For each of 14 crystals that contain titanium, the table gives the Poisson's ratio, volume per atom and Young's modulus as calculated with PET-MAD-S 1.6+D3(BJ) in UPET 0.3.1.

```
crystal       structure  Poisson's ratio  volume per atom (Å³)  Young's modulus (GPa)
TiSi4C5             R3m            0.223                 10.76                 334.52
ZrTiPt2Si2       Pmn2_1            0.287                 15.36                 229.53
Ti2Pt2SiGe        P-4m2            0.322                 16.92                 183.99
Ti2PdPtSiGe       P-4m2            0.321                 16.79                 170.30
TiSnF8             Cmmm            0.177                 12.51                  98.31
Zr2TiSnN4Cl4       Fmm2            0.256                 19.24                  68.45
TiMo3Se2S6           Cm            0.238                 18.70                  66.64
TiS3             P2_1/m            0.244                 18.40                  63.28
ZrTiS6               Pm            0.233                 19.64                  63.28
Hf3TiS8            P2/m            0.233                 21.50                  62.27
Hf4TiSe10          C2/m            0.219                 24.46                  61.68
Rb4TiPtCl12       P-3m1            0.301                 26.66                  20.79
ZrTiCl8              P2            0.255                 26.09                  19.74
Ti2Br3Cl5            P1            0.261                 26.78                  19.19
```

The values of Young's modulus span the interval between Ti2Br3Cl5, with 19.19 GPa, and TiSi4C5, with 334.52 GPa. Crystals with a larger volume per atom tend to have a lower Young's modulus.

Compare Ti2Pt2SiGe with TiSnF8: the volume per atom is 16.92 Å³ for Ti2Pt2SiGe and 12.51 Å³ for TiSnF8, so larger for Ti2Pt2SiGe, whereas the Young's modulus of Ti2Pt2SiGe, 183.99 GPa, is higher than that of TiSnF8, 98.31 GPa. Of the crystals listed, 4 contain silicon. Their mean Young's modulus is 229.59 GPa, compared with 54.36 GPa for the others.